For 18 crystals of space group P-6m2 that contain platinum, the density and volume per atom listed here were obtained from calculations with MACE-MPA-0, carried out in MACE 0.3.16.

\begin{tabular}{lrr}
\hline
crystal & density (g/cm³) & volume per atom (Å³) \\
\hline
Au3Pt & 18.7 & 17.474 \\
YFeNi3Pt & 9.6 & 14.946 \\
SrPdPt4 & 14.1 & 19.079 \\
Ni3Pt & 12.3 & 12.486 \\
Al3Cu3Pt2 & 9.2 & 15.001 \\
NiPtIr6 & 20.5 & 14.276 \\
Co6NiPt & 10.9 & 11.604 \\
CoPtSeS & 9.5 & 15.912 \\
BaCdPt & 8.4 & 29.482 \\
VCo2Pt2Ge & 12.7 & 13.810 \\
Y2Fe2Ni6CuPt & 8.6 & 14.560 \\
Al6CoPt & 5.8 & 14.950 \\
Cu6PtIr & 12.5 & 12.794 \\
Au2PtIr & 19.8 & 16.408 \\
Pd2Pt2SiGe & 13.1 & 14.873 \\
PtIr9 & 22.0 & 14.553 \\
Ni4PtGe & 11.2 & 12.444 \\
SrCaPt2O6 & 7.2 & 14.192 \\
\hline
\end{tabular}

At the upper end of the range in density stands PtIr9, with 22.0 g/cm³. At the lower end stands Al6CoPt, with 5.8 g/cm³. Within this set of crystals, the volume per atom shows no evident dependence on the density. The relation used here is that density equals mean atomic mass divided by volume per atom. Expressing the mass in u and the volume in Å³, one multiplies the result by 1.6605 to convert it to g/cm³. The 4 crystals that contain iridium have a mean density of 18.7 g/cm³, while the remaining crystals have a mean of 10.8 g/cm³.